### Crystals of space group R3m that contain oxygen: band gap, volume per atom and effective electron mass

The table below lists the band gap, volume per atom and effective electron mass of 6 crystals of space group R3m that contain oxygen, all calculated with PBE in VASP.

| crystal | band gap (eV) | volume per atom (Å³) | electron mass (mₑ) |
|---|---|---|---|
| KNO3 | 2.969 | 16.596 | 2.600 |
| K2TiWO6 | 2.155 | 12.725 | 1.080 |
| NaCu3SO | 1.928 | 18.993 | 2.577 |
| AlAgO2 | 1.066 | 11.098 | 0.313 |
| MgZn3O4 | 1.029 | 12.338 | 0.188 |
| V3MnAg2O8 | 0.423 | 11.866 | 2.032 |

On the whole, crystals with a larger volume per atom also have a larger band gap. The tendency is not without exceptions. NaCu3SO goes against this: its volume per atom is larger than that of KNO3 (18.993 Å³ against 16.596 Å³), yet its band gap is smaller (1.928 eV against 2.969 eV). For band gap, the extremes are KNO3 at 2.969 eV and V3MnAg2O8 at 0.423 eV, the former being the largest and the latter the smallest in the set. A caution: some of these crystals exist only on paper, and calculations like these cannot show whether they can be made.